# Mean nearest-neighbour distance, density and elastic constant C33 in a set of crystals that contain barium

Using CP2K 2026.2 at the PBE+D3(BJ) level, I obtained the mean nearest-neighbour distance, density and elastic constant C33 for 10 crystals that contain barium, as tabulated below. I list the mean atomic mass for reference. It follows from the chemical formula rather than from the calculations.

```json
[
  {"crystal": "K2BaS2", "structure": "P-3m1", "mean nearest-neighbour distance (Å)": 3.101, "mean atomic mass (u)": 55.9, "density (g/cm³)": 2.9, "C33 (GPa)": 36.27},
  {"crystal": "BaAlSi", "structure": "P-6m2", "mean nearest-neighbour distance (Å)": 2.833, "mean atomic mass (u)": 64.1, "density (g/cm³)": 3.9, "C33 (GPa)": 79.36},
  {"crystal": "BaSi2", "structure": "P6/mmm", "mean nearest-neighbour distance (Å)": 2.722, "mean atomic mass (u)": 64.5, "density (g/cm³)": 4.4, "C33 (GPa)": 100.68},
  {"crystal": "BaAlGe", "structure": "P-6m2", "mean nearest-neighbour distance (Å)": 2.877, "mean atomic mass (u)": 79.0, "density (g/cm³)": 4.6, "C33 (GPa)": 71.21},
  {"crystal": "BaHgO2", "structure": "R-3m", "mean nearest-neighbour distance (Å)": 2.182, "mean atomic mass (u)": 92.5, "density (g/cm³)": 6.2, "C33 (GPa)": 134.67},
  {"crystal": "Ba3Si2", "structure": "P4_32_12", "mean nearest-neighbour distance (Å)": 2.999, "mean atomic mass (u)": 93.6, "density (g/cm³)": 4.7, "C33 (GPa)": 62.72},
  {"crystal": "BaBiS2Br", "structure": "I4mm", "mean nearest-neighbour distance (Å)": 2.949, "mean atomic mass (u)": 98.1, "density (g/cm³)": 5.1, "C33 (GPa)": 33.11},
  {"crystal": "Ba3Si", "structure": "P6_3/mcm", "mean nearest-neighbour distance (Å)": 3.220, "mean atomic mass (u)": 110.0, "density (g/cm³)": 3.3, "C33 (GPa)": 12.22},
  {"crystal": "Ba3Ge2", "structure": "P4_32_12", "mean nearest-neighbour distance (Å)": 3.116, "mean atomic mass (u)": 111.5, "density (g/cm³)": 5.3, "C33 (GPa)": 58.16},
  {"crystal": "BaBiSe2Br", "structure": "I4mm", "mean nearest-neighbour distance (Å)": 3.058, "mean atomic mass (u)": 116.8, "density (g/cm³)": 5.5, "C33 (GPa)": 32.58}
]
```

BaHgO2 shows the highest elastic constant C33 in the table, 134.67 GPa, while Ba3Si shows the lowest, 12.22 GPa. Crystals with a higher elastic constant C33 tend to have a smaller mean nearest-neighbour distance. Compare Ba3Ge2 and BaBiS2Br. The elastic constant C33 of Ba3Ge2 is higher (58.16 GPa against 33.11 GPa), but its mean nearest-neighbour distance is larger (3.116 Å against 2.949 Å), contrary to the tendency.